Table of elastic constant C11 and density for crystals that contain iodine

This table contains calculated values of elastic constant C11 and density for 12 crystals that contain iodine. The calculations used PET-OMat-S and were carried out in UPET.

```
crystal             C11 (GPa)  density (g/cm³)
Ca2SnPI3 (P4/mmm)       72.38             4.19
AgAuI2 (R3m)            43.19             6.53
SrZrPI (R3m)            79.65             5.08
CaMnI2F2 (R-3m)         14.28             3.11
Hf2Si2PI (P4mm)        191.16             8.12
NaI (zinc blende)       11.98             2.71
Ca2SbI (P3m1)           42.07             3.45
Rb2InAuI6 (P4/mmm)      36.92             4.86
Na3CrI6 (P-31c)         19.16             3.87
Cs2MnNiI6 (P-3m1)       15.82             4.62
Mg2AsI (P3m1)           76.68             3.81
Hf2Sn2PI (P4mm)        121.64             9.20
```

In general, where the density is higher, the elastic constant C11 is higher too. The tendency does not hold for Rb2InAuI6 compared with Mg2AsI. Although the density of Rb2InAuI6 is higher (4.86 g/cm³ against 3.81 g/cm³), its elastic constant C11, 36.92 GPa, is lower than the 76.68 GPa of Mg2AsI. Of all entries, Hf2Sn2PI has the highest density, 9.20 g/cm³, and NaI the lowest, 2.71 g/cm³. Splitting the table into the 4 crystals that contain phosphorus and the remainder gives mean densities of 6.65 g/cm³ and 4.12 g/cm³, respectively.

The calculations leave open whether every crystal here can be made. Several may exist only on paper.